For 7 films with (100) faces that contain tin I calculated surface energy and mean nearest-neighbour distance with PBEsol. The runs were done in the unnamed plane-wave code, and the results are in the table.

| crystal | crystal structure | film | surface energy (J/m²) | mean nearest-neighbour distance (Å) |
|---|---|---|---|---|
| Mg2SiSnN4(100) | I-4 | 7.1 Å | 2.97 | 1.8550 |
| Ni3Sn(100) | Pmmn | 6.3 Å | 1.70 | 2.5288 |
| RuSn2(100) | I4/mcm | 12.7 Å | 1.30 | 2.6859 |
| NiAg2Sn(100) | P4/nmm | 8.3 Å | 1.09 | 2.6357 |
| BeAg2SnS4(100) | I-4 | 5.6 Å | 0.60 | 2.1999 |
| SnPb2Se3(100) | Immm | 6.4 Å | 0.55 | 2.8768 |
| Sn4Pb(100) | I-4m2 | 4.7 Å | 0.42 | 2.9715 |

Mean nearest-neighbour distance and surface energy run against each other here: a larger mean nearest-neighbour distance mostly comes with a lower surface energy. RuSn2(100) and BeAg2SnS4(100) do not fit the tendency. The mean nearest-neighbour distance of RuSn2(100) is larger (2.6859 Å against 2.1999 Å), while its surface energy is higher (1.30 J/m² against 0.60 J/m²). Mean nearest-neighbour distance ranges from 1.8550 Å for Mg2SiSnN4(100) to 2.9715 Å for Sn4Pb(100).